Table of density of states near the Fermi level and work function for films that contain silicon

For 12 films that contain silicon, the density of states near the Fermi level and work function were calculated with PBE using VASP, and the results are given below. The geometries are those obtained from an earlier relaxation with PBEsol.

```
crystal        crystal structure    film  DOS within 0.2 eV of the Fermi level (states/eV per atom)  work function (eV)
NiSi(110)                  P2_13   9.5 Å                                                       0.41                 4.7
WMoSi4(010)                 Cmmm   3.9 Å                                                       1.12                 4.5
CoAuSiGe(100)             Pmn2_1   5.4 Å                                                       0.64                 4.5
ZrSi(010)                   Cmcm   4.9 Å                                                       0.51                 3.2
ZrTiSi2(010)              Pmc2_1  10.3 Å                                                       0.72                 3.7
LuOs2Si2(100)             I4/mmm   8.2 Å                                                       0.84                 4.6
Pt2SiGe(100)              Pmn2_1   5.4 Å                                                       0.45                 4.8
TiVSi2(100)                 Immm   3.4 Å                                                       0.97                 3.7
YAlSi(100)                  Cmcm   8.0 Å                                                       0.47                 3.5
Zr2SiGe(100)              Pmn2_1   7.6 Å                                                       0.49                 3.5
TiSi(100)                   Cmmm  10.9 Å                                                       0.64                 3.8
VSi2(0001)                P6_222   8.4 Å                                                       0.97                 4.1
```

Among the listed crystals, the work function of Pt2SiGe(100) is largest and that of ZrSi(010) is smallest, with 4.8 eV and 3.2 eV respectively. In this table, the density of states near the Fermi level does not follow the work function in any clear way.